# Screening results: elastic constant C33, formation energy and mean nearest-neighbour distance for crystals of space group R-3m

For this screening we calculated the elastic constant C33, formation energy and mean nearest-neighbour distance of 11 crystals of space group R-3m using PET-OMat-S as implemented in UPET 0.3.1, and the results are collected in the table. The mean atomic mass listed for each crystal is fixed by its formula and is not an outcome of the calculations.

\begin{tabular}{lrrrr}
\hline
crystal & C33 (GPa) & formation energy (eV/atom) & mean atomic mass (u) & mean nearest-neighbour distance (Å) \\
\hline
Zr3TaC4 & 445.3 & -0.878 & 63 & 2.31 \\
Al2Co5Pt & 346.5 & -0.247 & 68 & 2.43 \\
Ta6Al7 & 291.6 & -0.249 & 98 & 2.65 \\
HfCo3 & 277.3 & -0.224 & 89 & 2.51 \\
Zr5Si2C3 & 270.8 & -0.842 & 55 & 2.41 \\
In2CN & 242.6 & 0.882 & 64 & 2.37 \\
Ni3Bi3S8 & 100.6 & -0.158 & 76 & 2.36 \\
GdTaP2Cl2 & 75.0 & -0.679 & 79 & 2.60 \\
In2TeS & 54.3 & -0.329 & 97 & 2.96 \\
LiY3Hg2Pd2 & 34.0 & -0.318 & 111 & 2.88 \\
Rb2K2PCl & 14.1 & -0.755 & 53 & 3.29 \\
\hline
\end{tabular}

Among these crystals, Zr3TaC4 has the highest elastic constant C33, at 445.3 GPa, while Rb2K2PCl has the lowest elastic constant C33, at 14.1 GPa. On the whole, the mean nearest-neighbour distance and the elastic constant C33 run against each other: where the mean nearest-neighbour distance is larger, the elastic constant C33 tends to be lower. Compare Ta6Al7 with Ni3Bi3S8: the mean nearest-neighbour distance is larger for Ta6Al7 (2.65 Å against 2.36 Å), while the elastic constant C33 is higher (291.6 GPa against 100.6 GPa). Averaged over the 3 crystals that contain carbon, the elastic constant C33 is 319.6 GPa. For the others it is 149.2 GPa.